For 9 crystals that contain manganese the calculated maximum atomic spin moments are given below. The calculations used TPSS and were run in VASP 6.6.1. Before these calculations, all structures were relaxed with rev-vdW-DF2. The mean atomic mass is not a calculated result. It follows directly from the formula.

| crystal | structure | max. spin moment of an atom (μB) | mean atomic mass (u) |
|---|---|---|---|
| TiMnBr2O2 | Pmm2 | 4.38 | 49.10 |
| Mn2AsCl | P4mm | 3.65 | 55.06 |
| MnBi2S4 | R-3m | 4.36 | 85.88 |
| Mn2SbCl | P4mm | 3.61 | 66.77 |
| TiMnS2Br2 | Pmm2 | 3.85 | 54.46 |
| Mn2BiCl | P4mm | 3.57 | 88.58 |
| MnBi2Se4 | R-3m | 4.34 | 112.68 |
| Mn2PCl | P4mm | 3.57 | 44.08 |
| MnBi2Te4 | R-3m | 4.27 | 140.47 |

For MnBi2S4 4.36 μB, MnBi2Se4 4.34 μB, MnBi2Te4 4.27 μB, only one element changes, moving down a group, and the maximum atomic spin moment falls throughout. Sorting by mean atomic mass does not bring the maximum atomic spin moments into any recognisable order. Averaged over the 4 crystals that contain chlorine, the maximum atomic spin moment is 3.60 μB. For the rest it is 4.24 μB.